**Computed values for crystals of space group P2_1/m: formation energy and minimum direct gap**

This table brings together 6 crystals of space group P2_1/m and their formation energy and minimum direct gap. The numbers come from PBEsol calculations run in SIESTA. Do not count the mean atomic mass among the results. You can work it out from the formula.

\begin{tabular}{lrrr}
\hline
crystal & formation energy (eV/atom) & minimum direct gap (eV) & mean atomic mass (u) \\
\hline
HfGe2N4 & -0.74 & 1.8 & 54.3 \\
KIO3 & -0.86 & 2.7 & 42.8 \\
NaHO & -1.44 & 3.0 & 13.3 \\
Sc3AlN4 & -2.09 & 0.2 & 27.2 \\
LuAlO3 & -3.28 & 3.5 & 50.0 \\
LuYO3 & -3.70 & 4.2 & 62.4 \\
\hline
\end{tabular}

A rough rule holds in this set. A larger minimum direct gap tends to come with a lower formation energy. Treat it as a tendency only. Not every pair follows the trend. For KIO3 the minimum direct gap is 2.7 eV and the formation energy is -0.86 eV/atom. For Sc3AlN4 they are 0.2 eV and -2.09 eV/atom. So KIO3 has the larger minimum direct gap, but its formation energy is higher. For HfGe2N4 the formation energy is -0.74 eV/atom. No crystal in the table goes above that. For LuYO3 it is -3.70 eV/atom, and none goes below.